The table below lists the elastic constant C33, mean nearest-neighbour distance and elastic constant C11 of 15 crystals that contain nickel. I calculated all values with PET-OMat-S in UPET. These calculations cannot tell us whether every one of these crystals can actually be made. Some are known only on paper.

```
crystal	structure	C33 (GPa)	mean nearest-neighbour distance (Å)	C11 (GPa)
NiRu7	P4/mmm	380.2	2.6039	448
AlCoNi	P3m1	322.5	2.4874	255
Co3NiRu	I4mm	259.0	2.4413	147
Co2NiCu	I4/mmm	244.3	2.4601	234
Fe3CoNi2	P3m1	235.2	2.4259	202
Al2Ni2Ag	R-3m	234.0	2.5090	176
MnFe4Co2Ni3	P4mm	227.7	2.4849	283
MnFe2Ni5Pt2	P4mm	227.6	2.5321	297
Ti2NiRu	P4/mmm	217.3	2.6295	268
Mn3Fe3Ni4	P4/mmm	206.3	2.4932	246
MgNi4S6	R-3	160.8	2.3235	151
Al3NiCu2	P4/mmm	151.9	2.5350	148
NiAuSnBi	P3m1	136.5	2.6756	118
ThNi2	P6/mmm	115.7	2.5909	123
SrNiS3	P6_3/mmc	87.3	2.4604	73
```

In this table I see no clear relation between the elastic constant C33 and the mean nearest-neighbour distance. I find the largest mean nearest-neighbour distance for NiAuSnBi, 2.6756 Å, and the smallest for MgNi4S6, 2.3235 Å.